### Computed band gaps for crystals that contain fluorine

Listed below are the band gaps of 7 crystals that contain fluorine, as calculated in Quantum ESPRESSO with RPBE. Structural relaxation had been carried out beforehand with PBE, and the resulting structures were used without further change. Unlike the other columns, the mean atomic mass is not calculated but is determined by the formula alone.

<table>
<tr><th>crystal</th><th>band gap (eV)</th><th>mean atomic mass (u)</th></tr>
<tr><td>PbClF (P4/nmm)</td><td>3.6</td><td>87</td></tr>
<tr><td>K2PtF6 (P-3m1)</td><td>2.5</td><td>43</td></tr>
<tr><td>K2MgSnF6 (C2/m)</td><td>3.1</td><td>34</td></tr>
<tr><td>LiRhF6 (R-3)</td><td>0.0</td><td>28</td></tr>
<tr><td>MgZnF4 (P-42_1m)</td><td>5.2</td><td>28</td></tr>
<tr><td>K2MgFeF6 (C2/m)</td><td>0.5</td><td>27</td></tr>
<tr><td>CaMgF4 (Cmc2_1)</td><td>7.0</td><td>23</td></tr>
</table>

Of the crystals in the table, CaMgF4 has the largest band gap (7.0 eV) and LiRhF6 the smallest (0.0 eV). The mean atomic mass does not appear to follow the band gap in any consistent way across this set of crystals. Measured band gaps are usually larger than those calculated with RPBE.